## Table of substitution energy and maximum gap near the Fermi level for point defects in crystals that contain germanium

None of the values in this table are measured. The substitution energy and maximum gap near the Fermi level of these 10 point defects in crystals that contain germanium come from PBEsol calculations carried out in VASP.

| crystal | crystal structure | defect | substitution energy (eV) | max. gap near the Fermi level (eV) |
|---|---|---|---|---|
| Ge2SiN4 | Imma | Ga-doped, cell of 28 atoms | 3.6 | 1.958 |
| GeSnO4 | Cmmm | Cl-doped, cell of 24 atoms | 3.3 | 0.364 |
| KAlGeO4 | P31c | Ga-doped, cell of 42 atoms | 2.3 | 3.718 |
| CdGeP2 | I-42d | N-doped, cell of 32 atoms | 0.8 | 0.543 |
| Ge2SnC3 | Cc | B-doped, cell of 36 atoms | 0.7 | 1.215 |
| Si3Ge5 | P-43m | As-doped, cell of 32 atoms | 0.6 | 0.209 |
| Sr2Ca2SiGe | Pmn2_1 | Y-doped, cell of 24 atoms | 0.2 | 0.340 |
| SrGaGeH | P3m1 | La-doped, cell of 36 atoms | -0.2 | 0.238 |
| GeSb2Te3Se | – | Cl-doped, sheet, cell of 28 atoms | -0.4 | 0.682 |
| Mg2GeSnO6 | R3 | Si-doped, cell of 40 atoms | -2.7 | 3.217 |

Sorting the table by substitution energy does not put the maximum gap near the Fermi level in any recognisable order. For the defects, two conventions apply: they are neutral, and their energies are for exchange of atoms with the pure elements.